## Reading a table of band gap, lattice parameter a and density for crystals of space group P-42m that contain phosphorus

We calculated the band gap, lattice parameter a and density of 9 crystals of space group P-42m that contain phosphorus with r2SCAN, running the calculations in VASP 6.6.1. The table gathers the results. Unlike the other values, the mean atomic mass is simply worked out from the formula of each crystal.

| crystal | band gap (eV) | a (Å) | density (g/cm³) | mean atomic mass (u) |
|---|---|---|---|---|
| In4SbAs2P | 0.00 | 6.1763 | 5.4 | 95 |
| AlIn7P8 | 1.35 | 5.8468 | 4.5 | 67 |
| Ga4SbAsP2 | 0.62 | 5.6715 | 4.9 | 67 |
| Mg3Sb2As2P2 | 0.00 | 6.2080 | 3.6 | 59 |
| AlGaIn2P4 | 1.58 | 5.6655 | 4.1 | 56 |
| Al4SbAs2P | 0.95 | 5.7528 | 3.6 | 51 |
| AlGa2InP4 | 1.78 | 5.5610 | 3.9 | 51 |
| MgZn2As2P4 | 0.00 | 5.7118 | 3.8 | 48 |
| Al4SbAsP2 | 0.89 | 5.6963 | 3.3 | 46 |

A crystal with a larger lattice parameter a will, more often than not, have a smaller band gap. AlIn7P8 and Ga4SbAsP2 run against this tendency. AlIn7P8 has the larger lattice parameter a of the two (5.8468 Å and 5.6715 Å), while its band gap is larger (1.35 eV and 0.62 eV). A mean band gap of 0.41 eV for the 6 crystals that contain arsenic stands against 1.57 eV for all the others. For Ga4SbAsP2, the lattice parameter a is 5.6715 Å and the band gap is 0.62 eV. For AlGaIn2P4, the lattice parameter a is 5.6655 Å, close to that of Ga4SbAsP2, but the band gap is 1.58 eV.